This table collects calculated distance to the site's neighbours and substitution energy for 10 point defects in crystals that contain calcium, obtained with SevenNet-l3i5 in SevenNet.

```json
[
  {"crystal": "Ca2GeO4", "crystal structure": "P2_1/c", "defect": "Cl-doped, cell of 28 atoms", "mean distance to neighbours (Å)": 2.4007, "substitution energy (eV)": 3.06},
  {"crystal": "CaCuO2", "crystal structure": "P4/mmm", "defect": "Cl-doped, cell of 32 atoms", "mean distance to neighbours (Å)": 2.1624, "substitution energy (eV)": 1.83},
  {"crystal": "SrCa2Cu3O6", "crystal structure": "Cmmm", "defect": "Cl-doped, cell of 24 atoms", "mean distance to neighbours (Å)": 2.2300, "substitution energy (eV)": 1.62},
  {"crystal": "Ca6As2Br3Cl3", "crystal structure": "P-4m2", "defect": "I-doped, cell of 28 atoms", "mean distance to neighbours (Å)": 3.1221, "substitution energy (eV)": 1.19},
  {"crystal": "CaLiP", "crystal structure": "P-62m", "defect": "Mg-doped, cell of 27 atoms", "mean distance to neighbours (Å)": 3.0247, "substitution energy (eV)": 0.22},
  {"crystal": "Ca2Sn", "crystal structure": "Pnma", "defect": "Y-doped, cell of 24 atoms", "mean distance to neighbours (Å)": 3.1448, "substitution energy (eV)": 0.11},
  {"crystal": "CaZn2Sb2", "crystal structure": "P-3m1", "defect": "Al-doped, cell of 30 atoms", "mean distance to neighbours (Å)": 2.7291, "substitution energy (eV)": 0.02},
  {"crystal": "CaPd3O4", "crystal structure": "Pm-3n", "defect": "F-doped, cell of 32 atoms", "mean distance to neighbours (Å)": 2.1891, "substitution energy (eV)": -0.54},
  {"crystal": "CaSnO3", "crystal structure": "cubic perovskite", "defect": "Sr-doped, cell of 40 atoms", "mean distance to neighbours (Å)": 2.8993, "substitution energy (eV)": -0.56},
  {"crystal": "SrCaIr3O8", "crystal structure": "R3m", "defect": "F-doped, cell of 26 atoms", "mean distance to neighbours (Å)": 2.1872, "substitution energy (eV)": -0.76}
]
```

The distance to the site's neighbours of Y-doped Ca2Sn, 3.1448 Å, is the largest value in the table, and that of Cl-doped CaCuO2, 2.1624 Å, is the smallest. In this table, the substitution energy and the distance to the site's neighbours show no clear relation. Grouping the crystals shows that the 6 which contain oxygen reach a mean distance to the site's neighbours of 2.3448 Å, against 3.0052 Å for the others.

The energies listed are for neutral defects, taking the pure elements as the source and sink of atoms.